## Crystals of the NiAs type compared by Fermi velocity and density of states near the Fermi level

The rows hold 10 crystals of the NiAs type. Their Fermi velocity and density of states near the Fermi level are calculated values, obtained with r2SCAN in GPAW 26.7.0. All crystal structures had been relaxed with PBEsol before these calculations. The mean atomic mass was not computed. It is read off the chemical formula.

```
crystal,mean atomic mass (u),mean Fermi velocity (×10⁵ m/s),DOS within 0.2 eV of the Fermi level (states/eV per atom)
PtBi,202,9.4,0.44
InBi,162,8.6,0.58
PdBi,158,9.1,0.44
WP,107,7.1,0.36
GaSb,96,9.9,0.54
NiSb,90,6.6,0.44
TiTe,88,2.2,0.60
TiSe,63,2.5,0.53
GaP,50,7.5,0.33
TiS,40,2.8,0.55
```

At the top for Fermi velocity stands GaSb, with 9.9 ×10⁵ m/s. At the bottom stands TiTe, with 2.2 ×10⁵ m/s. Crystals with a higher Fermi velocity tend to have a higher mean atomic mass.

Compare GaSb with InBi. The Fermi velocity is 9.9 ×10⁵ m/s for GaSb and 8.6 ×10⁵ m/s for InBi. The mean atomic mass is 96 u and 162 u. So GaSb has the higher Fermi velocity and yet the lower mean atomic mass. Here too the tendency fails. The Fermi velocity of GaP (7.5 ×10⁵ m/s) is higher than that of NiSb (6.6 ×10⁵ m/s), but the mean atomic mass of GaP (50 u) is lower than that of NiSb (90 u).